# Minimum direct gap, ionisation energy and electron affinity of films with (11-20) faces that contain tellurium, calculated values

For 8 films with (11-20) faces that contain tellurium, the minimum direct gap, ionisation energy and electron affinity listed here were obtained from calculations with PBE, carried out in SIESTA. The crystal structures had previously been relaxed with PBEsol, and these calculations were made on the relaxed structures.

| crystal | crystal structure | film | minimum direct gap (eV) | ionisation energy (eV) | electron affinity (eV) |
|---|---|---|---|---|---|
| Na2Li2TeSe(11-20) | R3m | 4.7 Å | 2.766 | 4.164 | 1.500 |
| Cd2Pb3Te4Se(11-20) | R-3m | 6.6 Å | 0.293 | 4.441 | 4.205 |
| GeTe(11-20) | R3m | 8.3 Å | 0.741 | 4.513 | 3.906 |
| AlCuTe2(11-20) | P3m1 | 4.2 Å | 1.884 | 5.113 | 3.229 |
| ZnCdTe2(11-20) | R3m | 8.9 Å | 1.915 | 5.181 | 3.266 |
| Cd3HgTe3Se(11-20) | R3m | 9.1 Å | 1.413 | 5.188 | 3.776 |
| MgCd3Te2S2(11-20) | R3m | 10.8 Å | 1.508 | 5.384 | 3.876 |
| Cd5TeSeS3(11-20) | R3m | 6.4 Å | 1.826 | 5.483 | 3.657 |

At the upper end of the range in electron affinity stands Cd2Pb3Te4Se(11-20), with 4.205 eV. At the lower end stands Na2Li2TeSe(11-20), with 1.500 eV. A tendency is apparent: the minimum direct gap is mostly smaller in those crystals where the electron affinity is larger.

The tendency does not hold for ZnCdTe2(11-20) and AlCuTe2(11-20). With an electron affinity of 3.266 eV, ZnCdTe2(11-20) lies above AlCuTe2(11-20) at 3.229 eV, yet the minimum direct gap of ZnCdTe2(11-20) is larger, with 1.915 eV against 1.884 eV. A mean electron affinity of 3.756 eV is found for the 5 crystals that contain cadmium, and one of 2.878 eV for all other crystals in the table.